For 8 crystals that contain titanium, the mean nearest-neighbour distance and density of states near the Fermi level given below were calculated with PBE in CP2K. The mean atomic mass requires no calculation, since the formula alone fixes it.

```
crystal           mean nearest-neighbour distance (Å)  mean atomic mass (u)  DOS within 0.2 eV of the Fermi level (states/eV per atom)
TiCoNiSi6 (I4mm)                                 2.35                  37.1                                                       0.34
TiSiGe (F222)                                    2.61                  49.5                                                       0.37
HfTiN2 (C2/m)                                    2.16                  63.6                                                       0.41
TiNbAsC (P4/mmm)                                 2.41                  56.9                                                       0.57
Ti3NbSi3Ge (Pm)                                  2.60                  49.2                                                       0.61
TiNbAl2 (P4/mmm)                                 2.83                  48.7                                                       0.67
TiAgPdSi (F-43m)                                 2.73                  72.6                                                       0.68
TiTaW2 (P4mm)                                    2.76                 149.1                                                       1.17
```

No crystal in the table exceeds TiTaW2 in density of states near the Fermi level, at 1.17 states/eV per atom, and none falls below TiCoNiSi6, at 0.34 states/eV per atom. Crystals with a higher density of states near the Fermi level tend to have a larger mean nearest-neighbour distance as well. TiNbAsC is an exception: its density of states near the Fermi level is higher than that of TiSiGe (0.57 states/eV per atom against 0.37 states/eV per atom), yet its mean nearest-neighbour distance is smaller (2.41 Å against 2.61 Å).